# Volume per atom and density for crystals of space group Pm

The table lists volume per atom and density for 17 crystals of space group Pm, calculated with GFN1-xTB in tblite 0.8.0. Unlike the other values, the mean atomic mass is not computed. It is derived from the formula. Whether each crystal can be synthesized is not established by these calculations, and some are known only on paper.

```
crystal	volume per atom (Å³)	mean atomic mass (u)	density (g/cm³)
In4As3P	27.6	89.4	5.4
SiSn	26.0	73.4	4.7
AlGa7SbAs5P2	23.9	67.1	4.7
Ga5InAs3P3	23.4	65.1	4.6
AlGa4In3P8	23.4	56.1	4.0
Si5Sn	23.3	43.2	3.1
SiGe10Sn4C	23.3	77.6	5.5
Si5Ge3	22.9	44.8	3.3
Al4Ga4As5P3	22.3	53.4	4.0
Al5InAs3P3	22.2	47.3	3.5
Al4Ga2As3P3	21.9	47.1	3.6
Al5GaP6	21.6	32.5	2.5
NbW3SeS7	17.0	79.0	7.7
Si3GeC4	15.0	25.6	2.8
Si6GeC5	13.2	25.1	3.2
HfSi5N8	12.0	30.8	4.2
Si4GeSnN8	11.7	29.7	4.2
```

Density: maximum 7.7 g/cm³ (NbW3SeS7), minimum 2.5 g/cm³ (Al5GaP6). The table shows a tendency toward a higher mean atomic mass in crystals with a higher density.

The tendency does not hold for HfSi5N8 and Al5InAs3P3. Although the density of HfSi5N8 (4.2 g/cm³) is higher than that of Al5InAs3P3 (3.5 g/cm³), its mean atomic mass (30.8 u) is lower than that of Al5InAs3P3 (47.3 u). Volume per atom: 22.2 Å³ for Al5InAs3P3, 12.0 Å³ for HfSi5N8. This explains why Al5InAs3P3 is less dense than HfSi5N8 despite its heavier atoms, because density equals mean atomic mass over volume per atom.